The calculated distance to the site's neighbours and change in volume per atom of a set of vanadium-doped crystals that contain silicon

The table brings together 8 vanadium-doped crystals that contain silicon and their distance to the site's neighbours and change in volume per atom, every figure the result of a calculation with PET-OMAD-S, run in UPET 0.3.1.

| crystal | crystal structure | defect | mean distance to neighbours (Å) | change in volume (%) |
|---|---|---|---|---|
| WMo2Si6 | C222 | V-doped, cell of 36 atoms | 2.57 | -0.56 |
| Ti5Si3C | P6_3/mcm | V-doped, cell of 36 atoms | 2.53 | -0.79 |
| W4Si5Ge3 | Cm | V-doped, cell of 36 atoms | 2.63 | -0.44 |
| NbSi2 | P6_422 | V-doped, cell of 27 atoms | 2.64 | -1.42 |
| TiCoNiSi3 | R3m | V-doped, −1% biaxial strain in the (0001) plane, cell of 24 atoms | 2.56 | -0.66 |
| Ti3Ta3Si2C4 | P3m1 | V-doped, cell of 48 atoms | 2.16 | -0.78 |
| Ti5Si3 | P6_3/mcm | V-doped, cell of 48 atoms | 2.55 | -0.57 |
| TiNiSi2 | Pmmm | V-doped, cell of 32 atoms | 2.56 | -0.75 |

For distance to the site's neighbours, V-doped NbSi2 sits at the upper end of the table with 2.64 Å and V-doped Ti3Ta3Si2C4 at the lower end with 2.16 Å. In this table, the distance to the site's neighbours does not rise or fall in any consistent way with the change in volume per atom.